Calculations with PBEsol in VASP were carried out for 6 crystals that contain titanium. The table lists the resulting basal-plane product of resistivity and mean free path, formation energy and c-axis Drude plasma energy.

| crystal | basal-plane product of resistivity and mean free path (×10⁻¹⁶ Ω m²) | formation energy (eV/atom) | c-axis Drude plasma energy (eV) |
|---|---|---|---|
| Ti3Ru2W (P4/mmm) | 7.8 | −0.493 | 5.0 |
| TiNbSi2 (R-3m) | 12.4 | −0.394 | 3.1 |
| TiNb2CN2 (P-6m2) | 8.2 | −1.077 | 3.8 |
| Ti3CN2 (P-3m1) | 7.8 | −1.629 | 6.7 |
| TiCoCuAg (P4mm) | 9.6 | −0.048 | 2.9 |
| TiAl5 (R32) | 10.3 | −0.200 | 3.9 |

The upper end of the formation energy range was −0.048 eV/atom, for TiCoCuAg. The lower end was −1.629 eV/atom, for Ti3CN2. As a rule, where the c-axis Drude plasma energy was higher, the formation energy was lower. Against the tendency, Ti3Ru2W shows a higher c-axis Drude plasma energy than TiNb2CN2 (5.0 eV vs. 3.8 eV), while its formation energy is higher (−0.493 eV/atom vs. −1.077 eV/atom).